### Work function and density of states near the Fermi level for films that contain molybdenum

The table lists work function and density of states near the Fermi level for 8 films that contain molybdenum. I calculated all values with rev-vdW-DF2 in CP2K. The geometries come from an earlier r2SCAN relaxation.

```
crystal          crystal structure    film  work function (eV)  DOS within 0.2 eV of the Fermi level (states/eV per atom)
TaWMo(100)                    Fmm2   7.9 Å                 4.3                                                      0.995
Ta5W4Mo(101)                P4/mmm  12.6 Å                 4.2                                                      0.727
Ag2Mo3(100)                   C2/m  20.4 Å                 4.4                                                      0.699
WMo5(100)                     C2/m  15.4 Å                 4.4                                                      0.666
W2MoSi4Ge2(100)               Fmm2   6.9 Å                 4.6                                                      0.665
MoB2(11-20)                 P6/mmm  10.6 Å                 5.5                                                      0.509
WMoN2(11-20)                 P-6m2   8.5 Å                 4.7                                                      0.504
WMo2C3(010)                     Cm   8.7 Å                 4.5                                                      0.422
```

Crystals with a higher density of states near the Fermi level mostly have a smaller work function. Compare MoB2(11-20) and WMo2C3(010). The density of states near the Fermi level of MoB2(11-20) is higher (0.509 states/eV per atom against 0.422 states/eV per atom), but its work function, 5.5 eV, is larger than that of WMo2C3(010), 4.5 eV. The density of states near the Fermi level ranges from 0.422 states/eV per atom for WMo2C3(010) to 0.995 states/eV per atom for TaWMo(100).